We calculated the Fermi velocity and density of states near the Fermi level of 14 crystals with the rock-salt structure. The method was PBEsol, and the program was FLEUR. The results are in the table. A prior relaxation with r2SCAN supplied the crystal structures. No calculation was needed for the mean atomic mass. The formula fixed it.

| crystal | mean atomic mass (u) | mean Fermi velocity (×10⁵ m/s) | DOS within 0.2 eV of the Fermi level (states/eV per atom) |
|---|---|---|---|
| BP | 21 | 11.0 | 0.378 |
| TiN | 31 | 7.2 | 0.414 |
| FeO | 36 | 3.2 | 0.644 |
| NiO | 37 | 3.2 | 0.761 |
| CoP | 45 | 4.2 | 0.948 |
| ScSe | 62 | 6.4 | 0.635 |
| MoP | 63 | 3.8 | 1.253 |
| SiSn | 73 | 12.8 | 0.534 |
| YSe | 84 | 8.4 | 0.506 |
| ZnTe | 96 | 6.5 | 0.503 |
| SnAs | 97 | 14.6 | 0.328 |
| TaO | 98 | 8.0 | 0.655 |
| LaSe | 109 | 6.4 | 0.645 |
| LuBi | 192 | 7.2 | 0.153 |

Consider ScSe 6.4 ×10⁵ m/s, YSe 8.4 ×10⁵ m/s, LaSe 6.4 ×10⁵ m/s. Only one element changed, moving down a group. The Fermi velocity rose at some steps and fell at others. Density of states near the Fermi level and Fermi velocity tended to move in opposite directions. A higher density of states near the Fermi level usually came with a lower Fermi velocity.

SiSn went against this. Its density of states near the Fermi level was higher than that of LuBi (0.534 states/eV per atom against 0.153 states/eV per atom). Yet its Fermi velocity was higher: 12.8 ×10⁵ m/s against 7.2 ×10⁵ m/s. The density of states near the Fermi level was almost equal for FeO (0.644 states/eV per atom) and TaO (0.655 states/eV per atom). The Fermi velocity was not: 3.2 ×10⁵ m/s and 8.0 ×10⁵ m/s. The 3 crystals that contain oxygen had a mean Fermi velocity of 4.8 ×10⁵ m/s. The others averaged 8.0 ×10⁵ m/s.